The following table summarises band gap, elastic constant C11 and heat capacity at 300 K for 20 crystals of space group I4_1/amd. The values were computed in VASP 6.6.1 at the PBEsol level.

\begin{tabular}{lrrr}
\hline
crystal & band gap (eV) & C11 (GPa) & isobaric heat capacity at 300 K (J/(K·mol of atoms)) \\
\hline
YTaO4 & 4.36 & 242.24 & 19.47 \\
Ge2C & 0.00 & 150.42 & 20.19 \\
ZrTiO4 & 3.43 & 333.78 & 18.85 \\
ZrO2 & 3.89 & 332.70 & 19.16 \\
HfO2 & 4.39 & 380.14 & 19.09 \\
Si & 0.00 & 170.41 & 22.92 \\
CaSi2 & 0.00 & 80.29 & 22.71 \\
CaWO4 & 4.32 & 150.41 & 19.27 \\
TiAl & 0.00 & 163.02 & 22.77 \\
CrB & 0.00 & 593.87 & 17.13 \\
YAsO4 & 3.79 & 240.47 & 18.61 \\
LiAg & 0.00 & 60.53 & 23.48 \\
TiO2 & 2.06 & 357.95 & 18.74 \\
ScAsO4 & 3.63 & 255.82 & 18.30 \\
AuF & 0.39 & 30.19 & 22.79 \\
BaCu2O2 & 1.29 & 106.26 & 21.55 \\
LuAsO4 & 3.66 & 257.96 & 18.66 \\
Ge2Sn & 0.00 & 102.41 & 23.70 \\
CaCrO4 & 2.23 & 143.73 & 18.47 \\
LaVO4 & 3.00 & 199.27 & 19.00 \\
\hline
\end{tabular}

Crystals with a higher heat capacity at 300 K tend to have a lower elastic constant C11, though not without exceptions. The tendency does not hold for YTaO4 compared with CaCrO4. With heat capacity at 300 K values of 19.47 J/(K·mol of atoms) and 18.47 J/(K·mol of atoms), their elastic constants C11 are 242.24 GPa and 143.73 GPa, so the elastic constant C11 of YTaO4 is higher. The series TiO2 357.95 GPa, ZrO2 332.70 GPa, HfO2 380.14 GPa, in which one element is exchanged down its group, shows the elastic constant C11 rising at some steps and falling at others.

Band gaps calculated with PBEsol are usually smaller than measured ones.